## Calculated effective hole mass, maximum zone-centre phonon frequency without LO shift and formation energy of crystals that contain bromine

Each of the 15 crystals that contain bromine below appears with its effective hole mass, maximum zone-centre phonon frequency without LO shift and formation energy. The values come from calculations with PBEsol in VASP.

```
crystal             structure  hole mass (mₑ)  max. phonon at Γ, no LO shift (cm⁻¹)  formation energy (eV/atom)
CsBaBr3                  Pnma            1.50                                146.91                     -2.2003
Cs5Br2Cl3                Cmmm            1.22                                135.19                     -1.9506
K4BrCl3                  R-3m            2.09                                187.63                     -1.9481
CsKBr2                  P-3m1            1.39                                123.49                     -1.8437
Cs3I2Br                  Cmmm            0.87                                 73.33                     -1.7587
RbKIBr                 P4/mmm            1.12                                113.28                     -1.7263
Ca2AsBr                  R-3m            0.54                                235.12                     -1.6168
Cs2LiBiBr6             P4/mmm            1.54                                203.56                     -1.4324
Ca2AsBr                 P-6m2            0.80                                212.19                     -1.4213
Cs2Pb2I3Br3              Cmmm            0.15                                131.22                     -1.2881
KHBr2                  I4/mcm            0.97                                998.54                     -1.1503
TlBiBr4                  Cmmm            0.50                                156.75                     -0.8598
TlPbBr3      cubic perovskite            0.12                                110.14                     -0.8503
Tl3IBr2                 P-6m2            0.30                                108.64                     -0.8233
Cu2BrCl                Pmc2_1            0.60                                249.91                     -0.3736
```

- A higher formation energy usually goes with a smaller effective hole mass, although the trend is not strict.
- Compare KHBr2 with Ca2AsBr (R-3m): the formation energy of KHBr2, -1.1503 eV/atom, exceeds that of Ca2AsBr (R-3m), -1.6168 eV/atom, yet the effective hole mass of KHBr2, 0.97 mₑ, is larger than the 0.54 mₑ of Ca2AsBr (R-3m).
- Of the crystals in the table, 3 contain thallium. Their mean effective hole mass is 0.31 mₑ, against 1.07 mₑ for the remainder.